For 8 crystals that contain zinc, the table gives the degree of spin polarisation near the Fermi level, Fermi velocity and maximum atomic spin moment as obtained from revTPSS calculations carried out with VASP 6.6.1. The crystal structures used here had been relaxed beforehand with PBE. Unlike the other columns, the mean atomic mass needs no calculation. It is fixed by the formula alone.

```
crystal           degree of spin polarisation (%)  mean Fermi velocity (×10⁵ m/s)  max. spin moment of an atom (μB)  mean atomic mass (u)
ZnCuO2 (P-4m2)                                 69                            2.01                              0.58                  40.2
Mn2ZnCd (P4/mmm)                               53                            3.39                              3.35                  71.9
Mn2ZnCu (P4/mmm)                               51                            3.49                              3.51                  59.7
Mn2ZnAg (P4/mmm)                               63                            3.61                              3.52                  70.8
ZnFe2Co (P4/mmm)                               62                            3.71                              2.59                  59.0
MnZn3 (P-6m2)                                  17                            3.98                              2.82                  62.8
Mn2ZnAu (P4/mmm)                               38                            5.17                              3.74                  93.1
Mn2ZnPd (P4/mmm)                               36                            5.26                              3.72                  70.4
```

Crystals with a higher mean atomic mass tend to have a larger maximum atomic spin moment as well, although the trend is not without exceptions. An exception is found in Mn2ZnCd and Mn2ZnPd, where the crystal with the higher mean atomic mass, Mn2ZnCd (71.9 u against 70.4 u), has the smaller maximum atomic spin moment, 3.35 μB against 3.72 μB.